The table holds calculated outward shift of the neighbours, maximum shift of a host atom and defect formation energy. It covers 8 point defects in crystals that contain yttrium. The method is MACE-MPA-0, and the program is MACE.

<table>
<tr><th>crystal</th><th>crystal structure</th><th>defect</th><th>mean outward shift of neighbours (Å)</th><th>max. shift of a host atom (Å)</th><th>defect formation energy (eV)</th></tr>
<tr><td>YAl3Ga2N6</td><td>Cm</td><td>Al vacancy (site 3 of 3), cell of 35 atoms</td><td>0.34</td><td>0.5</td><td>6.7</td></tr>
<tr><td>YGa2BiO6</td><td>R3</td><td>Ga vacancy (site 1 of 2), cell of 29 atoms</td><td>0.27</td><td>0.4</td><td>5.5</td></tr>
<tr><td>Y2TaNbO8</td><td>C2</td><td>Y vacancy (site 1 of 2), cell of 23 atoms</td><td>0.24</td><td>0.8</td><td>12.7</td></tr>
<tr><td>LaYO3</td><td>Cm</td><td>O vacancy (site 7 of 9), cell of 29 atoms</td><td>0.15</td><td>0.2</td><td>6.3</td></tr>
<tr><td>Ba2YInTe5</td><td>Cmc2_1</td><td>Te-on-In antisite, cell of 36 atoms</td><td>0.14</td><td>0.2</td><td>1.6</td></tr>
<tr><td>Cs2LiYCl6</td><td>Fm-3m</td><td>Cs vacancy, cell of 29 atoms</td><td>0.05</td><td>0.2</td><td>4.2</td></tr>
<tr><td>YTiGe</td><td>P4/nmm</td><td>Ti vacancy, cell of 23 atoms</td><td>-0.02</td><td>0.1</td><td>1.7</td></tr>
<tr><td>Y4TeSe2</td><td>R-3m</td><td>Se vacancy, cell of 27 atoms</td><td>-0.11</td><td>0.2</td><td>4.0</td></tr>
</table>

A larger maximum shift of a host atom tends to go with a higher defect formation energy. Compare the Ga vacancy in YGa2BiO6 with the O vacancy in LaYO3. The maximum shift of a host atom of the Ga vacancy in YGa2BiO6, 0.4 Å, is larger than the 0.2 Å of the O vacancy in LaYO3. The defect formation energy of the Ga vacancy in YGa2BiO6, 5.5 eV, is lower than the 6.3 eV of the O vacancy in LaYO3. This goes against the tendency. For the 3 crystals that contain oxygen, the maximum shift of a host atom averages 0.5 Å. For all others it averages 0.2 Å.

Each defect energy assumes exchange of atoms with the pure elements. No charged defects are considered.